# Surface energy and mean nearest-neighbour distance of films that contain tin

The table lists the surface energy and mean nearest-neighbour distance of 10 films that contain tin, calculated with r2SCAN+rVV10 in the unnamed plane-wave code.

```
crystal            crystal structure    film  surface energy (J/m²)  mean nearest-neighbour distance (Å)
SnPbSeS(11-20)                   R3m  10.7 Å                   0.47                                 2.67
SnPb2Te2Se(10-10)              P-3m1  11.8 Å                   0.50                                 2.99
AuPdSn8(010)                    C222  11.5 Å                   0.58                                 2.77
SnPb2Se3(11-20)                P-3m1  10.7 Å                   0.59                                 2.90
Ba4CdHgSn2(10-10)               R-3m   3.5 Å                   0.61                                 3.36
NiIrSn4(101)                  P4/mmm  14.5 Å                   0.94                                 2.68
CoSn2(101)                    I4/mcm  10.2 Å                   1.02                                 2.60
La2Ni2Sn(100)                 P4/mbm   3.7 Å                   1.24                                 2.51
HfSnO4(010)                     Cmmm  13.8 Å                   1.54                                 2.01
Ca2SnO4(100)                    Pbam  14.3 Å                   1.95                                 2.13
```

The surface energy and the mean nearest-neighbour distance broadly move in opposite directions: where the surface energy is higher, the mean nearest-neighbour distance is mostly smaller. One counterexample is Ba4CdHgSn2(10-10), whose surface energy of 0.61 J/m² is higher than that of SnPbSeS(11-20) (0.47 J/m²), although its mean nearest-neighbour distance, 3.36 Å, is larger than the 2.67 Å of SnPbSeS(11-20). Of the crystals in the table, Ca2SnO4(100) has the highest surface energy at 1.95 J/m², and SnPbSeS(11-20) has the lowest, at 0.47 J/m².